Mean nearest-neighbour distance and elastic constant C33 of crystals that contain gallium

We calculate the mean nearest-neighbour distance and elastic constant C33 of 8 crystals that contain gallium with PBEsol, running Quantum ESPRESSO, and collect the results in this table.

```
crystal	structure	mean nearest-neighbour distance (Å)	C33 (GPa)
ScGaCu2O4	R-3m	1.881	445.24
GaAl3N4	P-4m2	1.901	278.49
AlGaIn2O6	P-6m2	1.963	299.10
GaBAs2	I-42d	2.183	159.72
Ga4SbAs2P	R3m	2.440	134.99
GaAlAs2	R3m	2.454	141.46
GaHgSbSe	R3m	2.555	100.80
GaIn2As3	I-4m2	2.556	87.36
```

- Crystals with a higher elastic constant C33 mostly have a smaller mean nearest-neighbour distance.
- AlGaIn2O6 and GaAl3N4 run against this tendency: AlGaIn2O6 has the higher elastic constant C33 (299.10 GPa against 278.49 GPa), yet its mean nearest-neighbour distance is larger (1.963 Å against 1.901 Å).
- GaIn2As3 has the largest mean nearest-neighbour distance in the table, at 2.556 Å, and ScGaCu2O4 has the smallest, at 1.881 Å.